## Point defects in crystals that contain tellurium: maximum shift of a host atom and defect formation energy

Given: the maximum shift of a host atom and defect formation energy of 20 point defects in crystals that contain tellurium, as calculated with PBEsol in GPAW.

```
crystal	crystal structure	defect	max. shift of a host atom (Å)	defect formation energy (eV)
ScAlTeC	R3m	Al vacancy, cell of 27 atoms	0.537	3.38
ScBiTe2Se	–	Bi vacancy, sheet, cell of 19 atoms	0.694	1.59
Bi2Sb2Te5Se	–	Bi vacancy (next to 2 Se and 4 Te), sheet, cell of 19 atoms	1.841	2.40
ScBiSb2Te6	–	Te vacancy (site 4 of 6), sheet, cell of 19 atoms	0.302	1.92
BaSrGa4Te8	C2	Te vacancy (site 2 of 4), cell of 27 atoms	0.401	1.79
Al2TeC	R3m	H interstitial, cell of 29 atoms	0.833	-0.17
MgCu2GeTe4	I-4	Li interstitial, cell of 33 atoms	0.264	-0.86
Ge3TeSeS	P3m1	Ge-on-S antisite, cell of 24 atoms	0.084	1.34
GeSb2Te2Se2	R-3m	Se-on-Te antisite, cell of 28 atoms	0.063	0.01
ZnTe	I-4m2	Zn vacancy, +1.6% biaxial strain in the (001) plane, cell of 31 atoms	0.179	1.50
GeSb2Te3S	–	Sb-on-S antisite, sheet, cell of 28 atoms	0.282	1.15
InTe	rock salt	In-on-Te antisite, cell of 32 atoms	0.064	0.14
Mn2TeSe	R-3m	Te vacancy, cell of 27 atoms	0.487	2.28
Al5Ga3Te4Se4	–	Se vacancy (site 2 of 3), sheet, cell of 31 atoms	1.107	3.30
MnBi2Te4	–	Te vacancy (next to 3 Bi), sheet, cell of 27 atoms	0.168	1.22
GeTe	R3m	Te interstitial, cell of 33 atoms	2.807	3.11
TlMo3Te3	P6_3/m	Te-on-Mo antisite, cell of 28 atoms	0.486	1.95
Ge5Te3S2	Cm	Te vacancy (site 1 of 3), cell of 29 atoms	0.911	2.25
AlInTeC	R3m	In vacancy, cell of 27 atoms	0.418	4.25
Zn4Te3Se	Amm2	Te vacancy (site 2 of 2), cell of 31 atoms	1.246	3.02
```

At 2.807 Å, the maximum shift of a host atom of the Te interstitial in GeTe is the largest. At 0.063 Å, that of the Se-on-Te antisite in GeSb2Te2Se2 is the smallest. As a tendency, the maximum shift of a host atom is larger where the defect formation energy is higher. The Te vacancy in ScBiSb2Te6 breaks this tendency: its defect formation energy is higher than that of the H interstitial in Al2TeC (1.92 eV against −0.17 eV), yet its maximum shift of a host atom is smaller (0.302 Å against 0.833 Å). Likewise, the In vacancy in AlInTeC has a higher defect formation energy than the Te vacancy in Ge5Te3S2, 4.25 eV compared with 2.25 eV, and still its maximum shift of a host atom is smaller, 0.418 Å compared with 0.911 Å. Neutral defects only, with energies for exchange of atoms with the pure elements.